For 16 crystals that contain manganese, the net spin moments per atom were calculated with PBEsol. The calculations were run in Quantum ESPRESSO 7.5, and the results are collected in the table below. Unlike the other columns, the mean atomic mass comes from the formula alone.

| crystal | structure | net moment per atom (μB) | mean atomic mass (u) |
|---|---|---|---|
| Mn2Fe3Ni4Pt3 | Pm | 1.46 | 91.5 |
| MnTe | P6_3/mmc | 0.00 | 91.3 |
| Mn3Pt | P-4m2 | 0.00 | 90.0 |
| MnNiBr4 | P4/nbm | 0.50 | 72.2 |
| Mn2CuAgAs2 | P-4m2 | 1.09 | 71.9 |
| MnZnSe2 | P-3m1 | 1.21 | 69.6 |
| MnSe | rock salt | 0.00 | 67.0 |
| MnNi2Si | P4/mmm | 0.97 | 50.1 |
| MnCdO2 | P3m1 | 1.23 | 49.8 |
| Mn4Co4CN | P4/mmm | 1.44 | 48.2 |
| Mn3Al | I4/mmm | 0.36 | 47.9 |
| Mn2C | I4/mcm | 0.19 | 40.6 |
| MnGa4FeO8 | F-43m | 0.65 | 37.0 |
| MnN | rock salt | 1.35 | 34.5 |
| MnBO3 | R-3 | 0.20 | 22.7 |
| Li2MnF6 | P-3m1 | 0.33 | 20.3 |

There is no discernible relation between the net spin moment per atom and the mean atomic mass in these data. With net spin moments per atom of 1.46 μB and 1.44 μB, Mn2Fe3Ni4Pt3 and Mn4Co4CN are close in net spin moment per atom. In mean atomic mass they are far apart, at 91.5 u and 48.2 u.